The table lists the density and volume per atom of 8 crystals that contain oxygen, calculated with PBE in the unnamed code. The mean atomic mass is not a calculated result but follows directly from the chemical formula.

| crystal | density (g/cm³) | volume per atom (Å³) | mean atomic mass (u) |
|---|---|---|---|
| CoO (WC type) | 6.6 | 9.43 | 37 |
| Al6O (P3m1) | 2.8 | 14.93 | 25 |
| Ga3BiO4 (I-42m) | 6.6 | 15.07 | 60 |
| MgHf2O2 (I4/mmm) | 8.6 | 16.01 | 83 |
| Sc2Ta3O (R-3m) | 10.6 | 16.99 | 108 |
| Ge2BiO2 (P4mm) | 6.8 | 18.83 | 77 |
| MgZr2O3 (Fmmm) | 3.7 | 19.29 | 42 |
| Na4AlO (P-3m1) | 1.5 | 25.22 | 22 |

No systematic trend connects the volume per atom with the density in the table. The density is obtained as mean atomic mass over volume per atom. For masses in u and volumes in Å³, the factor 1.6605 converts the result to g/cm³. Al6O and Ga3BiO4 have nearly the same volume per atom (14.93 Å³ and 15.07 Å³) but clearly different values of the density (2.8 g/cm³ and 6.6 g/cm³). The volume per atom is largest for Na4AlO (25.22 Å³) and smallest for CoO (9.43 Å³).